For 12 crystals of four elements, the table gives the formation energy and band gap on the k-point mesh. These values come from calculations with PBE+U, carried out in VASP 6.6.1. Gaps under 0.1 eV are given as zero. The mean atomic mass comes straight from the formula and is not an outcome of the calculations.

```
crystal      structure  formation energy (eV/atom)  gap on the k-point mesh (eV)  mean atomic mass (u)
CaCo2B2O6         I4cm                      -2.371                          2.38                    25
CrCu2OF4          Cmcm                      -2.011                          0.00                    34
Gd3Au6PtB2        R-3m                      -0.286                          0.00                   156
Cs4MnFe3F12       R-3m                      -2.830                          3.53                    49
BaYMnO4           Pnma                      -3.045                          1.76                    49
Li2MnPtO4         P2/c                      -1.757                          1.54                    41
La2GaCoO6          R-3                      -2.847                          1.94                    50
BaLiMnF6            Cc                      -3.384                          1.84                    35
EuAl4Ga4Fe4     I4/mmm                      -0.284                          0.00                    59
DyCrAgO4        P4/nmm                      -2.253                          0.00                    55
EuReBC            Pmmn                       0.081                          0.00                    90
K6NiPbO5           P-1                      -1.403                          1.72                    45
```

On the whole, crystals with a larger band gap on the k-point mesh have a lower formation energy, though there are exceptions. CaCo2B2O6 does not fit this tendency: its band gap on the k-point mesh is larger than that of BaYMnO4 (2.38 eV against 1.76 eV), yet its formation energy is higher (-2.371 eV/atom against -3.045 eV/atom). Cs4MnFe3F12 and BaLiMnF6 also fail to follow the pattern. The values 3.53 eV and 1.84 eV give Cs4MnFe3F12 the larger band gap on the k-point mesh, but Cs4MnFe3F12 reaches a formation energy of -2.830 eV/atom, which is higher than the -3.384 eV/atom of BaLiMnF6. The 4 crystals that contain manganese have a mean band gap on the k-point mesh of 2.17 eV, the others one of 0.76 eV.